## Table of crystals of four elements: minimum direct gap, volume per atom and effective electron mass

Below, the minimum direct gap, volume per atom and effective electron mass of 15 crystals of four elements are shown. These values were obtained from PBEsol calculations in VASP.

```
crystal      structure  minimum direct gap (eV)  volume per atom (Å³)  electron mass (mₑ)
Tl2SnPbI6       P4/mmm                    0.443                  46.0                 0.1
Cd5PbSe3S3        P3m1                    0.899                  28.0                 0.2
Mg2Cd4HgSe7        R3m                    0.309                  27.7                 0.1
Rb2Cu2TeSe        P4mm                    0.352                  26.2                 0.1
Sr2CdSe2F2       P-4m2                    1.887                  21.8                 0.3
CsMg4AsN2       P4/mmm                    0.350                  19.9                 0.1
KTl2AsO4         I-42m                    0.916                  19.3                 0.5
K3NaTe2O8        P-3m1                    2.466                  17.5                 0.5
LaAlAu2O4         C2/m                    1.548                  14.7                 0.3
LaTaGe2O8        I-4m2                    3.069                  12.6                 0.4
Ba2CaTi3O9        Cmm2                    2.163                  12.4                 0.6
Lu2MgHfO6           R3                    4.500                  12.3                 0.4
Lu2YSc3O9         P3m1                    3.818                  11.8                 1.4
Y2ScAlO6          I4/m                    3.362                  11.1                 0.8
Si2GeSnO8           Pm                    2.280                   9.3                 0.3
```

At the top of the range in minimum direct gap stands Lu2MgHfO6, with 4.500 eV. At the bottom stands Mg2Cd4HgSe7, with 0.309 eV. When the crystals are compared, a larger effective electron mass is usually matched by a larger minimum direct gap. KTl2AsO4 is an exception. Its effective electron mass is larger than that of Si2GeSnO8 (0.5 mₑ against 0.3 mₑ). Yet its minimum direct gap, 0.916 eV, is smaller than that of Si2GeSnO8, 2.280 eV. Ba2CaTi3O9 and Lu2MgHfO6 form a further exception. Effective electron mass: 0.6 mₑ for Ba2CaTi3O9, 0.4 mₑ for Lu2MgHfO6. So the larger effective electron mass belongs to Ba2CaTi3O9. Minimum direct gap: 2.163 eV for Ba2CaTi3O9, 4.500 eV for Lu2MgHfO6. Against the tendency, the minimum direct gap of Ba2CaTi3O9 is smaller. The crystals that contain oxygen number 9. A mean minimum direct gap of 2.680 eV is found for them, against 0.707 eV for the rest.

It cannot be concluded from calculations of this kind that every crystal listed can be made. Some of them exist only on paper.